## Calculated Young's modulus and Debye temperature for crystals of space group P-3m1

In this example, SevenNet and SevenNet-l3i5 were used to calculate the Young's modulus and Debye temperature for 19 crystals of space group P-3m1, and the results are collected in the table below.

```
crystal	Young's modulus (GPa)	elastic Debye temperature (K)
CrMoN2	308	613.80
La3Al2GaO9	269	588.66
Hf2TiC2N	369	547.59
Zr2HfN3	319	530.25
TaNbC2	339	518.23
Ga3InCu4O8	133	414.84
Ba2CaTa3O9	176	398.64
Al3Ni2Ru	135	393.27
CoCu	150	368.76
Al2Co9Ge	131	366.40
MnCrAs2	129	362.39
SrCa2N2	71	349.70
SrCa2P2	54	307.89
Cd2HgF6	63	249.28
SrCa2As2	46	242.72
Ag8O3F	74	240.85
SnPb2TeSe2	56	181.57
SrCa2Sb2	31	176.02
PdPtTe2	33	126.79
```

A quick scan shows that the Young's modulus ranges from 31 GPa for SrCa2Sb2 up to 369 GPa for Hf2TiC2N. One trend stands out: when the Young's modulus is higher, the Debye temperature is in most cases higher too. Not every pair follows it. Compare TaNbC2 and La3Al2GaO9: the Young's modulus of TaNbC2 is 339 GPa, that of La3Al2GaO9 is 269 GPa, but for the Debye temperature we find 518.23 K for TaNbC2 and 588.66 K for La3Al2GaO9, so the Debye temperature of TaNbC2 is lower. The 4 crystals that contain nitrogen have a mean Young's modulus of 267 GPa. For the others, the mean is 121 GPa.